Crystals of four elements, calculated mean nearest-neighbour distance, density and formation energy

Mean nearest-neighbour distance, density and formation energy were calculated for 19 crystals of four elements with SevenNet-l3i5 in SevenNet 0.13.0 and are collected below. The mean atomic mass needs no calculation and is given from the formula.

```
crystal,structure,mean nearest-neighbour distance (Å),density (g/cm³),formation energy (eV/atom),mean atomic mass (u)
ZnHgPb6Se8,P2/m,2.79,7.5,-0.4767,133.81
Ge3Bi2Te3Se3,C2/m,2.90,6.5,-0.1611,114.14
Zn4CdTe4Se,R3m,2.65,5.4,-0.4981,96.33
Al2In3Sb3As2,Imm2,2.69,4.9,-0.1950,91.35
NbSi2Ge4Pb,Pm,2.52,6.2,0.1776,80.85
MnAl4NiIr2,Cmmm,2.56,9.4,-0.7177,75.75
Zr2ZnNiGe2,Immm,2.61,7.5,-0.6802,75.30
Ba3MgP2O,P4/mmm,2.58,3.7,-1.2649,73.46
Ba4SnPbO8,Cmmm,2.27,6.7,-2.1604,71.66
HfCoNi2Si4,Pm,2.36,7.1,-0.4985,58.39
Sr2RuBiO6,C2/m,2.13,6.5,-1.8137,58.13
Nb5MoC3N3,P3m1,2.20,8.0,-0.6233,53.21
HfZn2SnO6,R3,2.02,7.4,-2.0809,52.40
AlCu2IN2,I-4m2,2.15,6.2,0.0445,51.50
Ba3MgNb2O9,P-3m1,2.20,5.9,-2.8606,51.07
Hf2SiGeO8,I-4m2,1.77,7.1,-2.8881,48.81
ZrSiGe2O8,P3,1.72,2.7,-2.2647,32.71
NaSc2NbO6,P4mm,2.02,3.7,-2.7410,30.18
ScAlMgO4,Imma,1.98,3.5,-3.0787,22.89
```

In most rows a higher formation energy goes with a higher mean atomic mass. Exception: AlCu2IN2 has the higher formation energy (0.0445 eV/atom vs -0.7177 eV/atom for MnAl4NiIr2), but its mean atomic mass is lower (51.50 u vs 75.75 u). Another exception: the formation energy of NbSi2Ge4Pb is higher than that of ZnHgPb6Se8 (0.1776 eV/atom vs. -0.4767 eV/atom), yet the mean atomic mass of NbSi2Ge4Pb is lower (80.85 u vs. 133.81 u).